Calculated estimated Vickers hardness and c-axis lattice thermal conductivity at 300 K of crystals of space group I-4m2 that contain nitrogen

Using PBEsol in VASP 6.6.1, we calculated the estimated Vickers hardness and c-axis lattice thermal conductivity at 300 K of 6 crystals of space group I-4m2 that contain nitrogen, and the results are collected in the table below.

| crystal | estimated Vickers hardness (GPa) | c-axis lattice thermal conductivity at 300 K (W/(m K)) |
|---|---|---|
| In3P2N | 5.18 | 19 |
| Al2InP2N | 6.65 | 7 |
| Al2GaP2N | 8.83 | 17 |
| Ga3P2N | 9.18 | 25 |
| Ga2InN3 | 12.46 | 57 |
| AlB2N3 | 33.54 | 134 |

For estimated Vickers hardness, AlB2N3 sits at the upper end of the table with 33.54 GPa and In3P2N at the lower end with 5.18 GPa. The c-axis lattice thermal conductivity at 300 K and the estimated Vickers hardness move together for most of these crystals, a higher c-axis lattice thermal conductivity at 300 K generally coming with a higher estimated Vickers hardness.

One pair that breaks the pattern is In3P2N and Al2InP2N. Although In3P2N has a higher c-axis lattice thermal conductivity at 300 K (19 W/(m K), compared with 7 W/(m K) for Al2InP2N), its estimated Vickers hardness is lower (5.18 GPa, compared with 6.65 GPa). Averaged over the 3 crystals that contain indium, the estimated Vickers hardness is 8.10 GPa. For the others, it is 17.18 GPa.